**Table of volume per atom and net spin moment per atom outside the frozen 4f shells for crystals of three elements**

The table lists the volume per atom and net spin moment per atom outside the frozen 4f shells of 11 crystals of three elements, all calculated with PBE in VASP.

```
crystal,structure,volume per atom (Å³),"net moment per atom, without frozen 4f (μB)"
Dy2Ga9Ni3,Cmcm,16.17,0.00
TbCo9Si2,I4_1/amd,12.16,0.77
NdMn2Ge9,C2/c,19.53,0.00
ErCrSi3,P6_3/mmc,16.26,0.26
TmAlFe2,Pnma,16.64,0.94
Dy4CdFe,F-43m,25.16,0.03
PrMg2Ni9,R-3m,13.60,0.21
Ho3Ga2Ni6,Im-3m,15.78,0.00
PrCo4B,P6/mmm,12.92,0.61
PrVB2,Pnma,15.49,0.00
Ho11Mn4Pb9,Cmmm,25.64,0.45
```

The mean net spin moment per atom outside the frozen 4f shells comes to 0.07 μB for the 3 crystals that contain nickel, against 0.38 μB for the rest. Here the net spin moment per atom outside the frozen 4f shells gives no clear guide to the volume per atom.

Volumes from PBE tend to be slightly larger than measured volumes. The densities therefore come out slightly too low.